Here we look at 16 films that contain cobalt. Their mean nearest-neighbour distance and surface energy were calculated with PET-OMat-S, using UPET, and are collected in the table.

| crystal | crystal structure | film | mean nearest-neighbour distance (Å) | surface energy (J/m²) |
|---|---|---|---|---|
| SrCoGe2O6(001) | C2/c | 10.5 Å | 1.862 | 0.8 |
| MnCo(10-10) | R-3m | 5.6 Å | 2.401 | 2.7 |
| CoIr2(100) | Immm | 4.0 Å | 2.494 | 2.7 |
| Co2Cu(001) | P2/m | 12.3 Å | 2.431 | 1.7 |
| CoNiB(010) | Ima2 | 5.0 Å | 1.972 | 2.8 |
| Hf2CoCuGe2(11-20) | R3m | 4.1 Å | 2.423 | 1.7 |
| FeCoPd2(110) | Pmmm | 6.6 Å | 2.595 | 1.6 |
| CoNiSiGe(001) | P2_1/m | 17.8 Å | 2.295 | 1.4 |
| Al2CoCu(110) | P4/mmm | 4.0 Å | 2.481 | 1.6 |
| CoNi(10-10) | R-3m | 5.6 Å | 2.414 | 2.4 |
| MnCoPb(11-20) | P6_3/mmc | 9.0 Å | 2.554 | 0.3 |
| CoNiCuIr(110) | Pmm2 | 6.4 Å | 2.514 | 1.9 |
| FeCoNi2(110) | P4mm | 3.5 Å | 2.381 | 2.4 |
| CoPtSi2(010) | Pmc2_1 | 11.8 Å | 2.294 | 2.0 |
| CoNiSi4(100) | Pmmn | 3.8 Å | 2.299 | 1.5 |
| Co2C(001) | Pnnm | 4.3 Å | 1.842 | 2.5 |

For this set, the surface energy and the mean nearest-neighbour distance appear to be unrelated. The largest mean nearest-neighbour distance in the table is that of FeCoPd2(110), at 2.595 Å. At the other end stands Co2C(001), with 1.842 Å.